Calculated maximum zone-centre phonon frequency without LO shift, volume per atom and density of crystals of four elements

In this table, 9 crystals of four elements appear with their maximum zone-centre phonon frequency without LO shift, volume per atom and density. None of the numbers were measured. All were calculated with PET-MAD-S 1.6 in UPET 0.3.1.

| crystal | max. phonon at Γ, no LO shift (cm⁻¹) | volume per atom (Å³) | density (g/cm³) |
|---|---|---|---|
| Zn2SiGeN4 (Pc) | 861.23 | 10.79 | 5.528 |
| Ti2NbWO8 (Cm) | 822.51 | 12.45 | 5.563 |
| Al2W2BC (Amm2) | 590.80 | 11.35 | 10.840 |
| In5Sb2AsN2 (C2) | 482.10 | 24.28 | 6.296 |
| TiNbV2Si4 (Pmm2) | 436.34 | 14.21 | 5.186 |
| MgZnSnSe4 (I-4) | 281.15 | 27.24 | 4.566 |
| SrCaAsBr (P4/mmm) | 182.31 | 29.41 | 3.988 |
| AuHgPbSb2 (Cm) | 168.10 | 27.98 | 10.068 |
| ZnSn4Te4Se (I4mm) | 145.41 | 29.97 | 6.260 |

Crystals with a higher maximum zone-centre phonon frequency without LO shift mostly have a smaller volume per atom, though not every pair follows this. One exception is Ti2NbWO8: its maximum zone-centre phonon frequency without LO shift is higher than that of Al2W2BC (822.51 cm⁻¹ against 590.80 cm⁻¹), yet its volume per atom is larger, at 12.45 Å³ against 11.35 Å³. The highest maximum zone-centre phonon frequency without LO shift in the table belongs to Zn2SiGeN4, at 861.23 cm⁻¹, and the lowest to ZnSn4Te4Se, at 145.41 cm⁻¹.